The table below lists the surface energy, net spin moment per atom and mean nearest-neighbour distance of 8 films that contain chromium, all calculated with r2SCAN in the unnamed plane-wave code.

```
crystal,crystal structure,film,surface energy (J/m²),net moment per atom (μB),mean nearest-neighbour distance (Å)
Ti2CrN3(001),Immm,8.8 Å,2.8,0.4,2.04
TaCrO4(110),I4_1md,4.6 Å,1.4,0.5,1.87
CrAg2O2(10-10),P-3m1,5.0 Å,1.2,0.5,2.02
NaCrS2(11-20),R-3m,8.8 Å,1.0,0.8,2.46
NaCrSe2(11-20),R-3m,5.6 Å,0.8,0.8,2.59
Sr2CrO4(001),I4/mmm,12.5 Å,0.7,0.3,2.10
CrIn2TeO8(010),Cmmm,6.9 Å,0.6,0.2,1.96
CsCrS2(11-20),R-3m,3.7 Å,0.2,0.8,2.61
```

- The 4 crystals that contain oxygen have a mean net spin moment per atom of 0.4 μB, compared with 0.7 μB for the others.
- A larger net spin moment per atom usually goes together with a larger mean nearest-neighbour distance in this table.
- Not every pair follows this rule. With 0.5 μB against 0.3 μB, TaCrO4(110) has a larger net spin moment per atom than Sr2CrO4(001), but its mean nearest-neighbour distance is smaller: 1.87 Å compared with 2.10 Å.